Computed longitudinal speed of sound and transverse speed of sound of crystals that contain titanium

For 16 crystals that contain titanium, the table gives the longitudinal speed of sound and transverse speed of sound that UPET 0.3.1 yields at the PET-OMAD-S level.

| crystal | structure | longitudinal speed of sound (km/s) | transverse speed of sound (km/s) |
|---|---|---|---|
| ZrTi6N7 | R-3m | 9.04 | 5.2 |
| ZrTi6N7 | C2/m | 8.88 | 5.1 |
| TiSiC2 | R3m | 8.74 | 4.4 |
| Ti2NbN3 | I4/mmm | 8.31 | 4.7 |
| Zr2TiN3 | I4/mmm | 7.87 | 4.5 |
| Ti2WCN2 | Imm2 | 7.38 | 4.2 |
| HfTiVN3 | P3m1 | 7.03 | 3.9 |
| ZrHfTiN3 | I4mm | 7.01 | 4.0 |
| HfTiRuN3 | P3m1 | 6.76 | 3.9 |
| Ti3Ta3Si4 | Amm2 | 6.06 | 3.6 |
| TiVGe2 | Pmm2 | 5.65 | 2.9 |
| ZrTiSiGe | Pmmm | 5.28 | 2.5 |
| TiRe | CsCl type | 4.89 | 2.3 |
| TiZnCuAgS4 | I-4 | 4.88 | 2.1 |
| Ti2W5 | Fmmm | 4.62 | 2.2 |
| K2TiAs2 | Ibam | 3.45 | 1.8 |

The transverse speed of sound ranges from 1.8 km/s for K2TiAs2 to 5.2 km/s for ZrTi6N7 (R-3m). Crystals with a higher transverse speed of sound mostly have a higher longitudinal speed of sound as well. An exception is Ti2NbN3, whose transverse speed of sound of 4.7 km/s is higher than that of TiSiC2 (4.4 km/s), while its longitudinal speed of sound, 8.31 km/s, is lower than that of TiSiC2, 8.74 km/s. The mean transverse speed of sound reaches 4.4 km/s among the 8 crystals that contain nitrogen and 2.7 km/s among the rest.